### The density and volume per atom of crystals that contain sulfur as calculated

Listed here are the density and volume per atom of 13 crystals that contain sulfur, each value calculated with PBE in VASP.

```
crystal,structure,density (g/cm³),volume per atom (Å³)
Cd3SeS2,P6/mmm,5.391,24.66
In2Te2S,P4/mmm,4.968,34.56
Be3Te2S,Cmmm,4.753,18.30
BeCd2S3,R-3m,4.752,19.22
CdS3,Cu3Au type,4.661,18.58
ZrTiS3,cubic perovskite,3.997,19.55
CsLiCr2Te2S3,Cm,3.712,29.58
Al3S4I,I-43m,3.658,19.07
CdS,I-43m,3.611,33.22
ScS,Cmmm,3.390,18.86
LiS3,Im-3m,2.681,15.97
Mg3ZnS4,I-42m,2.475,22.35
Na3VS,Pm-3m,1.447,34.89
```

In this table the highest density belongs to Cd3SeS2, with 5.391 g/cm³, and the lowest density to Na3VS, with 1.447 g/cm³. Knowing the volume per atom of a crystal in this table tells little about its density. I computed each density as the mean atomic mass over the volume per atom, taking the mass in u and the volume in Å³ and multiplying the quotient by 1.6605 to obtain g/cm³. A similar volume per atom does not mean a similar density here: In2Te2S (34.56 Å³) and Na3VS (34.89 Å³) have a density of 4.968 g/cm³ and 1.447 g/cm³.